Calculations with PBE in the unnamed plane-wave code provide the elastic constant C12, band gap, minimum optical phonon frequency and elastic constant C33 of the 9 crystals that contain zinc gathered in the table below.

| crystal | structure | C12 (GPa) | band gap (eV) | min. optical phonon at Γ (cm⁻¹) | C33 (GPa) |
|---|---|---|---|---|---|
| Y2ZnPt | P4/mmm | 63 | 0.00 | 82 | 108.5 |
| MgZn2CdTe4 | P-4m2 | 19 | 1.09 | 36 | 54.2 |
| K4ZnAsP | R3m | 9 | 0.82 | 43 | 39.8 |
| Zn3Be2Te3Se2 | R3m | 33 | 0.82 | 34 | 111.5 |
| TiZnSeC | R3m | 37 | 0.39 | 81 | 93.4 |
| Mg2Zn4Se5S | P3m1 | 40 | 1.48 | 30 | 102.2 |
| ZnSiN2 | P3m1 | 113 | 0.64 | 165 | 365.3 |
| LaZnPt2 | P4/mmm | 87 | 0.00 | 53 | 203.9 |
| ZnCuO2 | P3m1 | 114 | 0.00 | 79 | 194.9 |

The minimum optical phonon frequency broadly moves against the band gap, so that crystals whose band gap is larger tend to have a minimum optical phonon frequency that is lower. Compare ZnSiN2 and LaZnPt2. Although the band gap of ZnSiN2 is larger (0.64 eV against 0.00 eV), its minimum optical phonon frequency (165 cm⁻¹) is higher than the 53 cm⁻¹ of LaZnPt2. Averaged over the 3 crystals that contain selenium, the band gap comes to 0.90 eV, compared with 0.42 eV for the remainder.